The table lists minimum optical phonon frequencies for 11 crystals of space group Pmm2 that contain oxygen, calculated with PBEsol in VASP 6.6.1. The mean atomic mass follows directly from the composition and is not a calculation result.

```
crystal     mean atomic mass (u)  min. optical phonon at Γ (cm⁻¹)
ScTaPb2O6                     74                              -81
BaSn2PbO6                     68                               37
ScNbPb2O6                     65                             -106
CsLiTa2O6                     60                               65
CaSn2PbO6                     58                              -29
SrHfTiSnO6                    53                              -53
K2NbBiO6                      48                             -169
Zn3CdO4                       47                               64
HfTi2GeO8                     40                               38
K2NbSbO6                      39                             -103
Na2MgGeO4                     26                             -251
```

In this table, mean atomic mass and minimum optical phonon frequency appear unrelated.

Table note: a negative phonon frequency is an imaginary frequency. Its presence means the structure is not stable in this form.